# Calculated maximum zone-centre phonon frequency without LO shift, elastic constant C11 and shear modulus for crystals that contain manganese

Calculated quantities: maximum zone-centre phonon frequency without LO shift, elastic constant C11 and shear modulus. Set: 21 crystals that contain manganese. Method: PET-OMat-S. Program: UPET.

\begin{tabular}{lrrrr}
\hline
crystal & structure & max. phonon at Γ, no LO shift (cm⁻¹) & C11 (GPa) & shear modulus (GPa) \\
\hline
MnFe4Co3 & Im-3m & 314.0 & 272.36 & 89.13 \\
LaMnBiAs & I4/mmm & 187.5 & 113.08 & 38.97 \\
Mn2CdHgS4 & P3m1 & 298.1 & 80.71 & 16.98 \\
MnNi3 & Cu3Au type & 287.0 & 246.63 & 90.45 \\
Mn3Ni8Pt & P4/mmm & 280.1 & 243.39 & 91.92 \\
La2MnAlO6 & P4/mmm & 678.9 & 289.15 & 82.30 \\
Mn6PtOsN2 & P4/mmm & 653.2 & 219.92 & 78.23 \\
TiMn6Al3As3 & P-6m2 & 430.1 & 274.45 & 90.89 \\
MnCo2Ni4Ru & P-4m2 & 265.8 & 233.04 & 83.24 \\
MnFe2Ni12Pd & R-3m & 299.2 & 323.21 & 88.21 \\
MnCr3GaIn & P4mm & 317.0 & 244.10 & 74.71 \\
CaMnPb2 & I4/mmm & 172.8 & 65.23 & 8.11 \\
Mn2Co2N & P4/mmm & 726.5 & 219.92 & 69.21 \\
Mn3Co & P4/mmm & 283.4 & 268.80 & 60.86 \\
Mn2MoSi & Heusler & 320.0 & 414.32 & 104.48 \\
MnNi4 & I4/mmm & 282.0 & 252.13 & 93.60 \\
EuMnSb2 & I4/mmm & 180.6 & 57.36 & 24.88 \\
Mn3CoTe4 & P-3m1 & 163.8 & 79.29 & 25.55 \\
Mn2Pd5Pt & P4/mmm & 208.3 & 181.93 & 52.76 \\
MnGa4FeO8 & F-43m & 663.9 & 200.09 & 56.09 \\
Mn6SiGe & P4/mmm & 344.9 & 197.24 & 74.37 \\
\hline
\end{tabular}

On the whole, shear modulus follows elastic constant C11. Entries with a higher elastic constant C11 mostly show a higher shear modulus. La2MnAlO6 and Mn3Ni8Pt deviate from this tendency. La2MnAlO6 has the higher elastic constant C11 of the two (289.15 GPa against 243.39 GPa), yet its shear modulus is lower than that of Mn3Ni8Pt (82.30 GPa against 91.92 GPa). Splitting the table into the 5 crystals that contain nickel and the remainder gives mean shear moduli of 89.48 GPa and 59.22 GPa, respectively.